### Results on mean nearest-neighbour distance, formation energy and density for crystals of space group P4/mmm that contain tellurium

This report covers 16 crystals of space group P4/mmm that contain tellurium. Their mean nearest-neighbour distance, formation energy and density were obtained from PBEsol calculations carried out in VASP and are given in the following table. Unlike the other columns, the mean atomic mass was not calculated but derived from the formula.

\begin{tabular}{lrrrr}
\hline
crystal & mean atomic mass (u) & mean nearest-neighbour distance (Å) & formation energy (eV/atom) & density (g/cm³) \\
\hline
Sc8Te3SO8 & 45.12 & 2.30 & -2.865 & 4.9 \\
VTeF2 & 54.13 & 2.09 & -1.774 & 4.7 \\
NaSc2AgTe4 & 91.40 & 2.93 & -0.822 & 5.9 \\
NaSc2HgTe4 & 102.99 & 2.97 & -0.816 & 6.4 \\
Li3TlTe2Se & 79.91 & 2.84 & -0.538 & 4.8 \\
Pb2TeSe & 155.24 & 3.14 & -0.423 & 8.3 \\
Sn2Pb2TeSe2S & 121.18 & 2.96 & -0.415 & 7.2 \\
Sn2Pb2TeSe3 & 127.04 & 3.06 & -0.413 & 7.3 \\
NaBiTe2 & 121.79 & 3.09 & -0.405 & 6.5 \\
Pb4Te2SeS & 149.38 & 3.12 & -0.398 & 8.1 \\
SnPb3Te4 & 156.34 & 3.19 & -0.349 & 7.9 \\
Ga2Pt8Te & 166.15 & 2.72 & -0.335 & 17.2 \\
Cd2Hg2TeO3 & 100.20 & 2.26 & -0.321 & 9.2 \\
GeSnTeSe & 99.48 & 2.95 & -0.175 & 6.2 \\
HgCdTe2 & 142.05 & 2.99 & -0.160 & 8.7 \\
Ge2TeS & 76.23 & 2.83 & -0.076 & 5.6 \\
\hline
\end{tabular}

At the upper end of the range, Ga2Pt8Te reaches a density of 17.2 g/cm³. At the lower end stands VTeF2, with 4.7 g/cm³. In general, the higher the density, the higher the mean atomic mass, with some exceptions.

Cd2Hg2TeO3 and Sn2Pb2TeSe3 form an exception: the higher density belongs to Cd2Hg2TeO3 (9.2 g/cm³, compared with 7.3 g/cm³), whereas its mean atomic mass (100.20 u) is lower than that of Sn2Pb2TeSe3 (127.04 u). Its heavier atoms notwithstanding, Sn2Pb2TeSe3 is less dense than Cd2Hg2TeO3. The explanation lies in the volume per atom, which is 28.801 Å³ for Sn2Pb2TeSe3 and 18.065 Å³ for Cd2Hg2TeO3.